Each of the 9 films with (001) faces in the table was calculated with r2SCAN using GPAW 26.7.0, and the columns give their minimum direct gap and electron affinity. The atomic positions and cell shapes had already been relaxed with PBE before the present calculations.

\begin{tabular}{lrrrr}
\hline
crystal & crystal structure & film & minimum direct gap (eV) & electron affinity (eV) \\
\hline
KF(001) & rock salt & 10.8 Å & 5.944 & 0.4 \\
Rb5H4Cl(001) & I4/mmm & 9.3 Å & 3.126 & 0.6 \\
NaBr(001) & rock salt & 9.1 Å & 5.015 & 1.7 \\
HfCdO3(001) & C2/m & 21.2 Å & 3.019 & 3.4 \\
Ge(001) & diamond & 14.4 Å, H-capped & 0.868 & 3.9 \\
Si(001) & diamond & 17.8 Å, H-capped & 1.124 & 3.9 \\
TiO2(001) & P4\_2/mnm & 5.9 Å & 3.097 & 4.1 \\
CdSe2(001) & Pa-3 & 13.5 Å & 1.285 & 4.2 \\
AgBr(001) & rock salt & 8.8 Å & 2.806 & 4.2 \\
\hline
\end{tabular}

The minimum direct gap and the electron affinity run roughly against each other: a larger minimum direct gap usually comes with a smaller electron affinity. An exception is found in AgBr(001) and Ge(001), where the crystal with the larger minimum direct gap, AgBr(001) (2.806 eV against 0.868 eV), has the larger electron affinity, 4.2 eV against 3.9 eV. The minimum direct gap ranges from 0.868 eV for Ge(001) to 5.944 eV for KF(001). In minimum direct gap, Rb5H4Cl(001) and TiO2(001) hardly differ (3.126 eV against 3.097 eV). In electron affinity, however, they are well apart, at 0.6 eV and 4.1 eV.